# Table of ionisation energy, electron affinity and mean nearest-neighbour distance for sheets that contain copper

For 6 sheets that contain copper, the table gives the ionisation energy, electron affinity and mean nearest-neighbour distance as calculated with r2SCAN in VASP 6.6.1.

```
crystal   ionisation energy (eV)  electron affinity (eV)  mean nearest-neighbour distance (Å)
CuF2                       7.982                   6.422                               1.9121
CuMoTeO6                   7.740                   7.067                               1.8493
CuCl2                      7.113                   6.291                               2.2789
CuBrCl                     6.711                   6.128                               2.3233
CuBr                       5.432                   3.425                               2.4564
CuI                        4.957                   2.342                               2.5817
```

- At the top of the range for ionisation energy stands CuF2 with 7.982 eV. At the bottom stands CuI with 4.957 eV.
- Most crystals that have a larger mean nearest-neighbour distance show a lower ionisation energy.
- The tendency does not hold for CuF2 and CuMoTeO6. With 1.9121 Å against 1.8493 Å, CuF2 has the larger mean nearest-neighbour distance, yet its ionisation energy (7.982 eV) is higher than that of CuMoTeO6 (7.740 eV).